## Screening of crystals that contain phosphorus by volume per atom and density

This table brings together the volume per atom and density of 12 crystals that contain phosphorus. The numbers come from calculations with PBE in the unnamed code. The mean atomic mass in the table is not a calculated result but follows directly from each formula.

| crystal | structure | volume per atom (Å³) | density (g/cm³) | mean atomic mass (u) |
|---|---|---|---|---|
| BiP | Cmcm | 26.3 | 7.58 | 120 |
| Sb3P | Cu3Au type | 24.5 | 6.72 | 99 |
| GaIn3P2 | P4/mmm | 26.1 | 5.05 | 79 |
| InP | NiAs type | 21.6 | 5.60 | 73 |
| GaIn5P6 | P4/mmm | 20.7 | 5.55 | 69 |
| Ga2AsP | P-4m2 | 22.2 | 4.58 | 61 |
| BaCa2P2 | P-3m1 | 31.0 | 2.99 | 56 |
| Ga3P2 | P-3m1 | 19.9 | 4.52 | 54 |
| LiGe2P3 | P6/mmm | 20.8 | 3.26 | 41 |
| Al5P2 | I-4m2 | 20.7 | 2.26 | 28 |
| BP | Pmma | 10.2 | 3.41 | 21 |
| PC5 | P-31m | 11.4 | 2.22 | 15 |

As a rule, though not without exceptions, a crystal with a higher mean atomic mass in this table also has a higher density. An exception to this trend shows up with BaCa2P2 and BP. Although BaCa2P2 has the higher mean atomic mass of the two (56 u against 21 u), its density is lower, at 2.99 g/cm³ against 3.41 g/cm³. For BaCa2P2 the atoms are heavier than for BP, yet the density is lower. The larger volume per atom explains this: 31.0 Å³ for BaCa2P2 against 10.2 Å³ for BP. BiP stands out with the highest density in the table (7.58 g/cm³), and PC5 has the lowest density (2.22 g/cm³).